### Calculated effective electron mass and band gap of crystals of three elements

The data cover 14 crystals of three elements. Their effective electron mass and band gap were computed in FLEUR at the PBEsol level. The mean atomic mass is not a result of the calculations. It follows from the formula.

\begin{tabular}{lrrr}
\hline
crystal & mean atomic mass (u) & electron mass (mₑ) & band gap (eV) \\
\hline
KLaO2 (R-3m) & 52.50 & 0.83 & 3.751 \\
CaHgF4 (Cmmm) & 52.78 & 0.59 & 2.491 \\
Ba2SrF6 (P-3m1) & 52.92 & 0.49 & 6.714 \\
CaHfO3 (cubic perovskite) & 53.31 & 0.49 & 3.664 \\
Ba4S3O (Pm-3m) & 82.69 & 0.44 & 1.460 \\
RbCdF3 (cubic perovskite) & 50.97 & 0.42 & 3.040 \\
GaB2N3 (Imm2) & 22.23 & 0.41 & 2.783 \\
K2BrCl (P4/mmm) & 48.39 & 0.40 & 4.642 \\
K2CdH4 (I4/mmm) & 27.81 & 0.37 & 1.019 \\
KLi3I4 (Pm-3m) & 70.94 & 0.30 & 3.602 \\
HfGeO4 (Pmmn) & 52.52 & 0.27 & 1.189 \\
LiAg2Br3 (Cmmm) & 77.07 & 0.21 & 0.723 \\
CdSnO3 (R-3) & 55.82 & 0.16 & 1.049 \\
AlIn3N4 (P-43m) & 53.43 & 0.07 & 0.494 \\
\hline
\end{tabular}

The effective electron mass ranges from 0.07 mₑ for AlIn3N4 to 0.83 mₑ for KLaO2. The band gap and the effective electron mass tend to rise together. Where the band gap is larger, the effective electron mass is mostly larger too. K2BrCl and CaHgF4 go against this tendency. K2BrCl has the larger band gap of the two (4.642 eV against 2.491 eV). Yet its effective electron mass is smaller (0.40 mₑ against 0.59 mₑ).

Measured band gaps are usually larger than those calculated with PBEsol.